# Crystals that contain gallium: volume per atom and band gap

The table lists 8 crystals that contain gallium with their volume per atom and band gap. We calculate all values with r2SCAN in VASP.

| crystal | volume per atom (Å³) | band gap (eV) |
|---|---|---|
| Ga2In6Te7S (Amm2) | 31.3 | 0.203 |
| GaIn2Sb2As (P3m1) | 30.9 | 0.000 |
| Ga4Bi2SbP (I-42m) | 27.8 | 0.000 |
| Ga3InB (Pm-3m) | 17.9 | 0.000 |
| AlGaAsN (Pmm2) | 16.1 | 0.000 |
| AlGa3H12 (R-3m) | 12.0 | 1.176 |
| Al2GaN3 (I-4m2) | 10.7 | 3.788 |
| GaH3NF3 (Aem2) | 8.9 | 6.269 |

The volume per atom of Ga2In6Te7S is 31.3 Å³. This is the largest value here. The smallest value belongs to GaH3NF3, at 8.9 Å³. Crystals with a larger volume per atom mostly have a smaller band gap. Ga3InB has a volume per atom of 17.9 Å³ and a band gap of 0.000 eV. Ga2In6Te7S has a larger volume per atom, 31.3 Å³. Its band gap, 0.203 eV, is nonetheless larger. This pair goes against the trend. Group the crystals. Those that contain nitrogen (3 of them) average 11.9 Å³ in volume per atom. The remaining ones average 24.0 Å³.